Band gaps of crystals that contain aluminium

PBEsol+SOC calculations in GPAW supplied the band gaps of the 8 crystals that contain aluminium in the following table. Structural relaxation preceded these calculations and was done with PBE. The mean atomic mass is fixed by the composition and is not an outcome of the calculations.

| crystal | structure | band gap (eV) | mean atomic mass (u) |
|---|---|---|---|
| AlN | wurtzite | 3.98 | 20 |
| GaAlN2 | P3m1 | 2.72 | 31 |
| AlGa2B3N6 | P3m1 | 2.69 | 24 |
| AlP | wurtzite | 1.82 | 29 |
| AlAs | wurtzite | 1.49 | 51 |
| AlSb | wurtzite | 0.66 | 74 |
| Al3Pt2 | P-3m1 | 0.00 | 94 |
| Al2Cu3Ag3 | R-3m | 0.00 | 71 |

Replacing one element by the next member down its group lowers the band gap each time (AlN 3.98 eV, AlP 1.82 eV, AlAs 1.49 eV, AlSb 0.66 eV). On the whole, the mean atomic mass is lower where the band gap is larger. An exception is GaAlN2: its band gap is larger than that of AlGa2B3N6 (2.72 eV against 2.69 eV), yet its mean atomic mass is higher (31 u against 24 u). Averaged over the 3 crystals that contain nitrogen, the band gap is 3.13 eV, against 0.79 eV for the others.